Crystals of space group P4mm that contain chlorine: calculated formation energy, lattice parameter a and density

For 6 crystals of space group P4mm that contain chlorine, the formation energy, lattice parameter a and density were calculated with MACE-MPA-0+D3(BJ), using MACE, and are summarised in the table.

```
crystal     formation energy (eV/atom)  a (Å)  density (g/cm³)
Cu2ICl                           -0.36  3.889            5.623
Au2ICl                           -0.08  4.078            9.179
PrBiTe2Cl2                       -1.35  4.495            6.737
Li2ICl                           -1.70  4.621            3.224
Ag2ICl                           -0.46  4.694            6.299
CsTlICl                          -1.51  4.897            4.580
```

The density and the formation energy tend to rise together, with a higher density usually accompanied by a higher formation energy. The tendency does not hold for PrBiTe2Cl2 compared with Cu2ICl. With density values of 6.737 g/cm³ and 5.623 g/cm³, their formation energies are -1.35 eV/atom and -0.36 eV/atom, so the formation energy of PrBiTe2Cl2 is lower. Values of the density range from 3.224 g/cm³ for Li2ICl to 9.179 g/cm³ for Au2ICl.